The table covers 10 films that contain silicon. Its columns give the surface energy and mean nearest-neighbour distance, computed with PET-OMat-S in UPET.

```
crystal         crystal structure    film  surface energy (J/m²)  mean nearest-neighbour distance (Å)
HfNiSi(110)          half-Heusler   6.1 Å                  2.206                                 2.41
Ni2Si(001)                   Pnma  10.5 Å                  2.118                                 2.30
CoMoSi(110)          half-Heusler   7.8 Å                  1.881                                 2.33
CoSi(001)                   P2_13  11.1 Å                  1.880                                 2.30
TiSiGe(110)                  F222   4.2 Å                  1.655                                 2.51
NiSi(100)                    Pmmn   5.9 Å                  1.615                                 2.31
LaMnSi2(001)                 Cmcm   8.1 Å                  1.279                                 2.55
MgSiN2(11-20)                 R3m   7.7 Å                  1.021                                 1.78
Pd2SiGe(100)               Pmn2_1   3.5 Å                  0.979                                 2.36
SnGeSiC(11-20)               P3m1   7.4 Å                  0.795                                 2.06
```

The surface energy says little about the mean nearest-neighbour distance here. The two do not follow each other in any clear way. The largest mean nearest-neighbour distance belongs to LaMnSi2(001), with 2.55 Å. The smallest mean nearest-neighbour distance belongs to MgSiN2(11-20), with 1.78 Å.